**Densities of states near the Fermi level across crystals that contain iridium**

Using CP2K with rev-vdW-DF2, we computed the densities of states near the Fermi level of 8 crystals that contain iridium. The table summarizes the results. All crystal structures used here come from an earlier relaxation with PBEsol. Mean atomic mass is set by the formula alone and is not a calculated quantity.

```json
[
  {"crystal": "Al2Ir", "structure": "P4/mmm", "mean atomic mass (u)": 82.06, "DOS within 0.2 eV of the Fermi level (states/eV per atom)": 0.31},
  {"crystal": "IrRu", "structure": "R-3m", "mean atomic mass (u)": 146.64, "DOS within 0.2 eV of the Fermi level (states/eV per atom)": 0.89},
  {"crystal": "ZrTaZnIr", "structure": "P4mm", "mean atomic mass (u)": 132.44, "DOS within 0.2 eV of the Fermi level (states/eV per atom)": 0.80},
  {"crystal": "IrSi", "structure": "Pnma", "mean atomic mass (u)": 110.15, "DOS within 0.2 eV of the Fermi level (states/eV per atom)": 0.41},
  {"crystal": "CuIr2", "structure": "I4/mcm", "mean atomic mass (u)": 149.33, "DOS within 0.2 eV of the Fermi level (states/eV per atom)": 1.37},
  {"crystal": "AgIrSi2", "structure": "Pmn2_1", "mean atomic mass (u)": 89.06, "DOS within 0.2 eV of the Fermi level (states/eV per atom)": 0.34},
  {"crystal": "ZrTiIr4", "structure": "F-43m", "mean atomic mass (u)": 151.33, "DOS within 0.2 eV of the Fermi level (states/eV per atom)": 1.08},
  {"crystal": "CeIr2P2", "structure": "P4/nmm", "mean atomic mass (u)": 117.30, "DOS within 0.2 eV of the Fermi level (states/eV per atom)": 0.86}
]
```

On the whole, entries whose density of states near the Fermi level is higher also show a higher mean atomic mass. CuIr2 runs against this trend: its density of states near the Fermi level is higher than that of ZrTiIr4 (1.37 states/eV per atom against 1.08 states/eV per atom), yet its mean atomic mass, at 149.33 u, is lower than the 151.33 u of ZrTiIr4.